The following table reports calculated densities of states near the Fermi level for 13 crystals of space group P4/mmm. The calculations were made with rSCAN, and VASP 6.6.1 was used throughout. These calculations start from structures that had been relaxed with r2SCAN. It should be understood that the mean atomic mass follows from the formula and is not a calculated result.

| crystal | DOS within 0.2 eV of the Fermi level (states/eV per atom) | mean atomic mass (u) |
|---|---|---|
| AuSn | 0.43 | 157.84 |
| HgPbSeS | 0.21 | 129.71 |
| NaBiTe2 | 0.16 | 121.79 |
| TiTa2Nb2Ru5 | 0.83 | 110.09 |
| CdPbSeS | 0.12 | 107.66 |
| ZnPbSeS | 0.17 | 95.90 |
| Ba2SnPbO6 | 0.18 | 69.66 |
| Ba2TiTaO6 | 0.23 | 59.95 |
| Ba2VInO6 | 0.08 | 53.64 |
| V3Cr5 | 0.60 | 51.60 |
| BaSc2SnO6 | 0.61 | 44.19 |
| SrCaNb2O6 | 0.24 | 40.95 |
| Ca2VInO6 | 0.07 | 34.19 |

No clear relation between the mean atomic mass and the density of states near the Fermi level can be discerned in this table. The density of states near the Fermi level ranges from 0.07 states/eV per atom for Ca2VInO6 to 0.83 states/eV per atom for TiTa2Nb2Ru5.